Young's modulus, Poisson's ratio, transverse speed of sound and elastic constant C11 of crystals that contain carbon

Below are 15 crystals that contain carbon with their Young's modulus, Poisson's ratio, transverse speed of sound and elastic constant C11, all computed with PET-OMat-S using UPET.

\begin{tabular}{lrrrr}
\hline
crystal & Young's modulus (GPa) & Poisson's ratio & transverse speed of sound (km/s) & C11 (GPa) \\
\hline
TaW2C3 (P-6m2) & 545 & 0.23 & 3.852 & 615.0 \\
ReBC (P6\_3mc) & 456 & 0.29 & 3.655 & 668.3 \\
Ta3NbC4 (Pm-3m) & 439 & 0.26 & 3.715 & 643.0 \\
HfTaWC3 (I4mm) & 436 & 0.25 & 3.514 & 523.2 \\
SiC (wurtzite) & 431 & 0.16 & 7.668 & 490.0 \\
Si7GeC8 (P3m1) & 415 & 0.16 & 7.077 & 466.0 \\
ZrC (rock salt) & 377 & 0.21 & 4.870 & 448.6 \\
Ti4AlGeC2 (P-6m2) & 262 & 0.20 & 4.787 & 288.7 \\
Zr3CN (R3c) & 245 & 0.27 & 3.809 & 302.7 \\
Cr4MoAs4C (P3m1) & 243 & 0.25 & 3.543 & 247.8 \\
ZrAl2W3C2 (P3m1) & 241 & 0.28 & 3.000 & 285.0 \\
Hf8Al4CN3 (P-3m1) & 233 & 0.23 & 3.031 & 269.0 \\
Ti2Mo2CN (I-4m2) & 213 & 0.32 & 3.454 & 411.5 \\
Mn3GaC (Pm-3m) & 210 & 0.28 & 3.322 & 318.9 \\
Cd2Fe3Ni3C2 (P4mm) & 180 & 0.32 & 2.823 & 287.0 \\
\hline
\end{tabular}

In this table, a higher elastic constant C11 usually comes with a higher Young's modulus. The tendency fails for Mn3GaC compared with Cr4MoAs4C. Its elastic constant C11 is higher (318.9 GPa against 247.8 GPa), but its Young's modulus is lower (210 GPa against 243 GPa). A further exception is Ti2Mo2CN compared with Ti4AlGeC2. The elastic constant C11 of Ti2Mo2CN (411.5 GPa) is higher than that of Ti4AlGeC2 (288.7 GPa), but its Young's modulus (213 GPa) is lower than that of Ti4AlGeC2 (262 GPa). TaW2C3 has the highest Young's modulus in the table (545 GPa), and Cd2Fe3Ni3C2 has the lowest Young's modulus (180 GPa). Mean Young's modulus: 473 GPa for the 3 crystals that contain tantalum, 292 GPa for the remaining ones.